The table lists the maximum gap near the Fermi level, change in volume per atom, substitution energy and distance to the site's neighbours of 12 bismuth-doped crystals, calculated with r2SCAN in VASP.

| crystal | crystal structure | defect | max. gap near the Fermi level (eV) | change in volume (%) | substitution energy (eV) | mean distance to neighbours (Å) |
|---|---|---|---|---|---|---|
| Ge2TeSe | R3m | Bi-doped, cell of 28 atoms | 0.4 | 0.9 | 1.047 | 2.9948 |
| Sn4Se3S5 | R3m | Bi-doped, cell of 24 atoms | 0.6 | 2.0 | 1.171 | 2.7978 |
| AlGaTeS2 | Imm2 | Bi-doped, cell of 30 atoms | 1.1 | 0.3 | 1.229 | 2.7064 |
| MgCd2Hg2Te5 | I-4m2 | Bi-doped, cell of 30 atoms | 0.3 | 0.5 | 1.415 | 2.8314 |
| Li2Cu2TeSe | P4mm | Bi-doped, cell of 24 atoms | 0.6 | 0.2 | 1.461 | 2.7887 |
| HgZnTe2 | I-42d | Bi-doped, cell of 32 atoms | 0.3 | 0.4 | 1.582 | 2.7591 |
| SiGe | wurtzite | Bi-doped, cell of 36 atoms | 0.4 | 2.1 | 1.846 | 2.6497 |
| Al2CdSe4 | I-4 | Bi-doped, cell of 35 atoms | 1.6 | 2.8 | 2.467 | 2.8880 |
| SiB3 | Imma | Bi-doped, cell of 64 atoms | 1.3 | 2.3 | 2.867 | 2.2064 |
| Si4SnC5 | P3m1 | Bi-doped, cell of 40 atoms | 0.3 | 1.3 | 3.120 | 2.2411 |
| TiSiC2 | P3m1 | Bi-doped, cell of 48 atoms | 1.1 | 2.7 | 3.872 | 2.2705 |
| Si3Ge3N8 | R3 | Bi-doped, cell of 28 atoms | 1.2 | 4.9 | 4.874 | 2.1565 |

Bi-doped Si3Ge3N8 has the largest change in volume per atom in the table (4.9 %) and Bi-doped Li2Cu2TeSe the smallest (0.2 %). Crystals with a higher substitution energy mostly have a larger change in volume per atom as well. Compare Bi-doped Li2Cu2TeSe with Bi-doped Ge2TeSe: the substitution energy is 1.461 eV and 1.047 eV respectively, so Bi-doped Li2Cu2TeSe has the higher substitution energy, yet its change in volume per atom is smaller (0.2 % against 0.9 %). The 5 crystals that contain tellurium have a mean change in volume per atom of 0.5 %. The others average 2.6 %. All defects are taken as neutral, with energies referred to the pure elements for the atoms exchanged.